### Band gap and electron affinity for a set of films with (001) faces

Listed are 9 films with (001) faces and their band gap and electron affinity. The calculations used PBE and were carried out in VASP 6.6.1.

```
crystal        crystal structure                   film  band gap (eV)  electron affinity (eV)
ZrSiO4(001)               I4_1/a                 13.3 Å           3.99                     3.4
HfO2(001)               I4_1/amd                 13.2 Å           3.54                     2.4
MgSiO3(001)                 C2/m                 11.1 Å           2.55                     3.5
Ge(001)                 P4_32_12        5.4 Å, H-capped           1.76                     3.4
Mg2ZnO3(001)                Immm                 18.2 Å           1.46                     2.9
TiO2(001)               I4_1/amd                 19.4 Å           1.40                     4.8
Si(001)                  diamond       16.3 Å, H-capped           0.94                     3.9
SiGe(001)                   Pnma       10.3 Å, H-capped           0.72                     3.7
V2Sn3O10(001)                  –  8 Å, V at the surface           0.52                     4.7
```

The electron affinity is largest for TiO2(001), at 4.8 eV, and smallest for HfO2(001), at 2.4 eV. There is a broad trend in the table. A larger band gap tends to go with a smaller electron affinity, though not in every case. Not every crystal fits. MgSiO3(001) has the larger band gap (2.55 eV, against 1.46 eV for Mg2ZnO3(001)) but the larger electron affinity (3.5 eV, against 2.9 eV). TiO2(001) and SiGe(001) also go against the tendency. TiO2(001) has the larger band gap (1.40 eV against 0.72 eV), yet its electron affinity is larger than that of SiGe(001): 4.8 eV against 3.7 eV.